**Point defects in crystals that contain cadmium: distance to the site's neighbours and change in volume per atom**

This table collects distance to the site's neighbours and change in volume per atom for 12 point defects in crystals that contain cadmium, each calculated with SevenNet-l3i5 in SevenNet 0.13.0.

```
crystal      crystal structure                                         defect  mean distance to neighbours (Å)  change in volume (%)
Li2CdPb                Heusler                     In-doped, cell of 32 atoms                             2.99                  0.53
CdZnS2                    P3m1                     Bi-doped, cell of 36 atoms                             2.78                  2.48
CaCdGeP2                P6_3mc                     Sc-doped, cell of 40 atoms                             2.77                 −1.22
CdSe                  wurtzite                                         25% Nb                             2.60                 −2.14
MgCd5Te3Se3               P3m1                     As-doped, cell of 36 atoms                             2.59                 −1.06
MgCdSe2                   P3m1                                          25% P                             2.55                 −1.60
MgCdS2                    P3m1                     Ag-doped, cell of 36 atoms                             2.55                 −0.27
CdHg2S3                   P3m1                     In-doped, cell of 24 atoms                             2.53                  0.21
ZnCdSeS                   Pmm2  25% Al, +2% biaxial strain in the (010) plane                             2.40                 −0.06
ZnCdO2                    Pmm2  10% In, +1% biaxial strain in the (100) plane                             2.11                  0.11
MgZnCdO3                Cmc2_1                                        16.7% N                             2.08                  0.53
MgZn4CdO6                 P3m1                                         25% Mn                             2.08                  2.37
```

At the top of the range in change in volume per atom stands Bi-doped CdZnS2 with 2.48 %. At the bottom stands CdSe with 25% Nb with −2.14 %. The change in volume per atom and the distance to the site's neighbours of these crystals vary independently, as far as the table shows. The 5 crystals that contain zinc have a mean change in volume per atom of 1.09 %, the others one of −0.79 %.